Here we collect 10 gold-doped crystals that contain copper together with their change in volume per atom, distance to the site's neighbours and density of states near the Fermi level. Every value was calculated with PBEsol, using VASP.

| crystal | crystal structure | defect | change in volume (%) | mean distance to neighbours (Å) | DOS within 0.4 eV of the Fermi level (states/eV per atom) |
|---|---|---|---|---|---|
| CoCuO4 | Cmmm | Au-doped, cell of 24 atoms | 3.21 | 1.9864 | 0.68 |
| Al2CuO4 | spinel | Au-doped, cell of 28 atoms | 3.14 | 2.0956 | 0.51 |
| Fe2CuO4 | spinel | Au-doped, cell of 28 atoms | 3.05 | 2.1067 | 0.80 |
| Cu | hcp | Au-doped, cell of 36 atoms | 1.61 | 2.5877 | 0.30 |
| Al4Co2CuIr | R-3m | Au-doped, cell of 32 atoms | 1.46 | 2.6009 | 0.46 |
| Al5Cu | Cmmm | Au-doped, cell of 36 atoms | 1.00 | 2.8105 | 0.36 |
| CuPt | R-3m | Au-doped, cell of 32 atoms | 0.46 | 2.6908 | 0.50 |
| Cu3Pt | Cu3Au type | Au-doped, cell of 32 atoms | 0.43 | 2.6148 | 0.41 |
| MgCu2 | R-3m | Au-doped, −1.5% biaxial strain in the (111) plane, cell of 24 atoms | -0.46 | 2.8711 | 0.36 |
| MgCu | CsCl type | Au-doped, cell of 32 atoms | -0.92 | 2.6728 | 0.29 |

The density of states near the Fermi level is highest for Au-doped Fe2CuO4, at 0.80 states/eV per atom, and lowest for Au-doped MgCu, at 0.29 states/eV per atom. In most of the table, the density of states near the Fermi level grows with the change in volume per atom, so that a larger change in volume per atom tends to come with a higher density of states near the Fermi level. One exception: Au-doped Cu has a larger change in volume per atom than Au-doped CuPt (1.61 % against 0.46 %), while its density of states near the Fermi level is lower (0.30 states/eV per atom against 0.50 states/eV per atom). Of the crystals in the table, 3 contain oxygen. Their mean density of states near the Fermi level is 0.66 states/eV per atom, while that of the others is 0.38 states/eV per atom.